**Computed values of density of states near the Fermi level and work function for films with (010) faces that contain carbon**

In the table I have put together the density of states near the Fermi level and work function of 7 films with (010) faces that contain carbon. I calculated every value myself in CP2K 2026.2 at the optB88-vdW level. The crystal structures used here had already been relaxed with PBEsol.

```
crystal         crystal structure   film  DOS within 0.2 eV of the Fermi level (states/eV per atom)  work function (eV)
NbVC(010)                  P2_1/m  4.5 Å                                                      0.874               3.833
TiNb2CN2(010)                Imm2  6.5 Å                                                      0.397               3.384
HfTiNb2C4(010)               C2/m  7.9 Å                                                      0.331               3.980
Ti3CN2(010)                  Immm  8.5 Å                                                      0.316               3.476
HfTi2CN2(010)                Imm2  6.5 Å                                                      0.316               3.282
HfTa2C3(010)                 Immm  9.0 Å                                                      0.188               3.659
Si2GeC(010)                    Cm  8.6 Å                                                      0.142               4.566
```

Comparing the density of states near the Fermi level with the work function, I did not see a consistent pattern in these crystals.